## Mean nearest-neighbour distance and formation energy of crystals of three elements

PBE+D3(BJ) calculations in VASP supply the mean nearest-neighbour distance and formation energy for the 13 crystals of three elements of this table. The mean atomic mass is derived from the formula alone.

| crystal | mean nearest-neighbour distance (Å) | mean atomic mass (u) | formation energy (eV/atom) |
|---|---|---|---|
| Mg2SnO4 (spinel) | 2.01 | 33.05 | -2.378 |
| LiPO2 (P3m1) | 1.81 | 17.48 | -1.544 |
| ZnSnO2 (I4mm) | 2.11 | 54.02 | -1.330 |
| ZrTiI8 (P2) | 2.72 | 115.43 | -1.151 |
| NbW3S8 (P-6m2) | 2.42 | 75.08 | -0.991 |
| B6PN5 (Amm2) | 1.48 | 13.82 | -0.796 |
| W3MoS8 (Pm) | 2.41 | 75.33 | -0.778 |
| SbI3Cl8 (P-1) | 2.44 | 65.51 | -0.630 |
| W3MoSe8 (Pm) | 2.55 | 106.60 | -0.478 |
| AlInAs2 (R3m) | 2.50 | 72.91 | -0.270 |
| AlIn2As3 (P3m1) | 2.54 | 80.23 | -0.231 |
| Bi2Sb4Te9 (C2/m) | 3.04 | 136.89 | -0.160 |
| AuBiS2 (P3m1) | 2.59 | 117.52 | -0.009 |

Of the crystals listed, AuBiS2 has the highest formation energy, at -0.009 eV/atom, and Mg2SnO4 the lowest, at -2.378 eV/atom. Crystals with a higher formation energy tend to have a larger mean nearest-neighbour distance, though not in every case. Compared with ZrTiI8, SbI3Cl8 has the higher formation energy (-0.630 eV/atom against -1.151 eV/atom) and still the smaller mean nearest-neighbour distance (2.44 Å against 2.72 Å). Averaged over the 3 crystals that contain oxygen, the formation energy is -1.751 eV/atom, against -0.549 eV/atom for the rest.